For 16 crystals of space group P3m1, the Fermi velocity and basal-plane product of resistivity and mean free path were calculated with PBEsol in VASP. The results are given in the following table.

```
crystal   mean Fermi velocity (×10⁵ m/s)  basal-plane product of resistivity and mean free path (×10⁻¹⁶ Ω m²)
AlCoNi                             2.116                                                                8.932
AlCoCu                             2.583                                                                8.627
TiTaCN                             2.608                                                                8.756
AlCuIr2                            2.842                                                                8.831
WMoGe                              3.007                                                               10.674
NiCuRu                             3.079                                                                5.376
CuRh                               3.421                                                                6.605
NiIr2Ru                            3.568                                                                5.293
AlCoAg2                            3.886                                                                9.771
Cu2AgRu                            4.240                                                                5.753
TaVN                               4.734                                                               10.491
CoCuSnBi                           4.918                                                                9.190
AlCuPt                             6.975                                                                8.403
AuPdSiSb                           8.350                                                                9.698
CuAgPt                             8.479                                                                7.722
AuPdSnSb                           8.661                                                               10.280
```

Of the crystals in the table, WMoGe has the largest basal-plane product of resistivity and mean free path, at 10.674 ×10⁻¹⁶ Ω m², and NiIr2Ru has the smallest, at 5.293 ×10⁻¹⁶ Ω m². The values of basal-plane product of resistivity and mean free path do not follow those of Fermi velocity in any recognizable pattern here. Separating the 3 crystals that contain ruthenium from the rest gives mean basal-plane products of resistivity and mean free path of 5.474 ×10⁻¹⁶ Ω m² and 9.075 ×10⁻¹⁶ Ω m², respectively.